Calculated values for crystals that contain aluminium, minimum direct gaps

For 7 crystals that contain aluminium we calculated the minimum direct gaps with HSE06+D4, using the unnamed plane-wave code. The results are collected in the table below. The structures used here were first relaxed with PBE. The tabulated values were then calculated on those fixed structures. Unlike the other columns, the mean atomic mass needs no calculation, since the formula alone determines it.

```
crystal            minimum direct gap (eV)  mean atomic mass (u)
AlCuSeS (R3m)                        1.175                  50.4
Al3As2P (Imm2)                       2.289                  43.6
AlGaIn2O6 (Cm)                       3.055                  42.2
AlInCu2O4 (P-3m1)                    3.171                  41.6
Al2AsP (Cm)                          2.444                  40.0
MgAlInO4 (R3m)                       4.263                  32.9
AlN (wurtzite)                       5.382                  20.5
```

The table shows an inverse tendency between minimum direct gap and mean atomic mass. A larger minimum direct gap mostly comes with a lower mean atomic mass. A counterexample: AlGaIn2O6 (minimum direct gap 3.055 eV, mean atomic mass 42.2 u) and Al2AsP (minimum direct gap 2.444 eV, mean atomic mass 40.0 u). The minimum direct gap of AlGaIn2O6 is larger, yet its mean atomic mass is higher.